### Films with (11-20) faces compared by electron affinity, minimum direct gap and ionisation energy

This table covers 15 films with (11-20) faces and gives electron affinity, minimum direct gap and ionisation energy for each. The values come from HSE06@PBE calculations run in GPAW. The geometries come from an earlier relaxation with r2SCAN.

| crystal | crystal structure | film | electron affinity (eV) | minimum direct gap (eV) | ionisation energy (eV) |
|---|---|---|---|---|---|
| Mg2PCl(11-20) | P-6m2 | 9.0 Å | 2.9 | 2.7 | 5.54 |
| MgCdS2(11-20) | R-3m | 15.2 Å | 4.0 | 1.8 | 5.79 |
| Al2SbP(11-20) | P3m1 | 10.2 Å | 3.7 | 1.9 | 5.25 |
| Cd2TeSe(11-20) | P3m1 | 6.7 Å | 3.7 | 2.4 | 6.08 |
| SiGe3(11-20) | R3m | 4.0 Å, H-capped | 2.5 | 2.8 | 5.31 |
| Zn2BeS3(11-20) | P3m1 | 7.3 Å | 2.8 | 4.2 | 7.00 |
| RbAsF6(11-20) | R-3 | 7.6 Å | 3.1 | 8.2 | 11.30 |
| Al2O3(11-20) | R3m | 7.5 Å | 3.0 | 5.2 | 7.99 |
| MgGeN2(11-20) | R3m | 6.4 Å | 3.8 | 2.2 | 5.94 |
| KAsF6(11-20) | R-3 | 11.1 Å | 3.4 | 8.0 | 11.40 |
| MgS2(11-20) | R-3m | 5.9 Å | 3.4 | 2.4 | 5.48 |
| MgCd2Te2Se(11-20) | P3m1 | 8.9 Å | 3.5 | 2.4 | 5.97 |
| Na2PdC2(11-20) | P-3m1 | 4.5 Å | 1.9 | 2.3 | 3.87 |
| SrGaSiH(11-20) | P3m1 | 4.2 Å | 3.0 | 1.6 | 4.06 |
| CdHgS2(11-20) | R3m | 4.1 Å | 3.9 | 2.5 | 6.37 |

The ionisation energy ranges from 3.87 eV for Na2PdC2(11-20) to 11.40 eV for KAsF6(11-20). Sort the rows by ionisation energy, and the minimum direct gap mostly rises along with it. Exceptions exist. Take Cd2TeSe(11-20): its ionisation energy, 6.08 eV, is higher than that of SiGe3(11-20), 5.31 eV. Yet its minimum direct gap, 2.4 eV, is smaller than that of SiGe3(11-20), 2.8 eV. Compare also MgCdS2(11-20) and Na2PdC2(11-20). MgCdS2(11-20) has the higher ionisation energy: 5.79 eV, while Na2PdC2(11-20) has 3.87 eV. Its minimum direct gap is nevertheless smaller: 1.8 eV, while Na2PdC2(11-20) has 2.3 eV.